Mean nearest-neighbour distance, formation energy and density for crystals that contain bismuth

Calculated values of mean nearest-neighbour distance, formation energy and density are reported here for 8 crystals that contain bismuth. They were obtained with CP2K at the LDA level. Unlike the other columns, the mean atomic mass is obtained from the formula alone and not from the calculations.

| crystal | mean nearest-neighbour distance (Å) | mean atomic mass (u) | formation energy (eV/atom) | density (g/cm³) |
|---|---|---|---|---|
| In2Bi3Sb (P-6m2) | 3.1808 | 163 | 0.0767 | 9.389 |
| AlGaInBiSb4 (I-4) | 2.7178 | 113 | 0.0381 | 5.754 |
| In4BiSb3 (Pmm2) | 2.8076 | 129 | −0.0814 | 6.232 |
| BiSe (NiAs type) | 3.0353 | 144 | −0.0890 | 8.998 |
| Ga4BiSb3 (Pmm2) | 2.6331 | 107 | −0.1086 | 6.223 |
| Ge2Bi2Te3S2 (Cm) | 2.6458 | 112 | −0.1359 | 6.649 |
| LaBiS2O (P4/nmm) | 2.5064 | 86 | −1.8848 | 6.483 |
| BiF3 (P6_3/mmc) | 2.3401 | 66 | −2.4790 | 8.765 |

Crystals with a higher formation energy generally also have a larger mean nearest-neighbour distance, although the trend is not without exceptions. AlGaInBiSb4 and BiSe provide a counterexample. The formation energy of AlGaInBiSb4 is higher (0.0381 eV/atom against −0.0890 eV/atom), but the mean nearest-neighbour distance of AlGaInBiSb4 is smaller (2.7178 Å against 3.0353 Å).